Volume per atom, formation energy and density for a set of crystals that contain molybdenum

Below are 14 crystals that contain molybdenum. Their volume per atom, formation energy and density were calculated using PBE as implemented in VASP. The mean atomic mass is not a calculated result but follows from the formula. Some of these crystals exist only on paper, and calculations of this sort do not show which of them can be made.

| crystal | structure | volume per atom (Å³) | formation energy (eV/atom) | density (g/cm³) | mean atomic mass (u) |
|---|---|---|---|---|---|
| La2MgMoO6 | R-3 | 12.78 | −2.8459 | 6.418 | 49.4 |
| Ca2TiMoO6 | Fm-3m | 12.06 | −2.7155 | 4.405 | 32.0 |
| AlAgMo2O8 | P2 | 11.47 | −1.8843 | 5.485 | 37.9 |
| Li3InMo2As2O14 | P-1 | 12.50 | −1.7797 | 4.236 | 31.9 |
| TiAu2MoO6 | P4/mmm | 12.13 | −1.2857 | 8.674 | 63.4 |
| Hf2TiMoSi2 | P2_1/m | 16.94 | −0.7178 | 9.101 | 92.8 |
| TaMo7N8 | P3m1 | 10.23 | −0.4976 | 9.787 | 60.3 |
| Ta4Mo2SiCN4 | Imm2 | 12.49 | −0.4874 | 11.212 | 84.3 |
| WMo5N6 | P-3m1 | 10.11 | −0.3829 | 10.238 | 62.3 |
| Ti3Co2Mo | Fmm2 | 14.37 | −0.2295 | 6.882 | 59.6 |
| AlMo | Cmmm | 15.32 | −0.1271 | 6.662 | 61.5 |
| MoSi | CsCl type | 14.14 | −0.1028 | 7.283 | 62.0 |
| TaNb4W8Mo | Amm2 | 16.71 | −0.0678 | 15.039 | 151.4 |
| FeMo | P4/mmm | 13.73 | 0.1542 | 9.181 | 75.9 |

The mean atomic mass generally follows the density: where one is higher, the other is usually higher. The tendency does not hold for TaMo7N8 against TiAu2MoO6: the density is higher for TaMo7N8 (9.787 g/cm³ against 8.674 g/cm³), whereas its mean atomic mass is lower (60.3 u against 63.4 u). TiAu2MoO6 is less dense than TaMo7N8 despite its heavier atoms, because they take up more room (12.13 Å³ per atom against 10.23 Å³). WMo5N6 and Hf2TiMoSi2 go against the tendency too. Although the density of WMo5N6 (10.238 g/cm³) is higher than that of Hf2TiMoSi2 (9.101 g/cm³), the mean atomic mass of WMo5N6 (62.3 u) is lower than that of Hf2TiMoSi2 (92.8 u). The lower density of Hf2TiMoSi2 comes from the room its atoms occupy, 16.94 Å³ per atom against 10.11 Å³ for WMo5N6, which outweighs their greater mass. The 3 crystals that contain tantalum have a mean density of 12.013 g/cm³, against 7.142 g/cm³ for the rest. At the top end, TaNb4W8Mo reaches a density of 15.039 g/cm³, and at the bottom end Li3InMo2As2O14 has 4.236 g/cm³.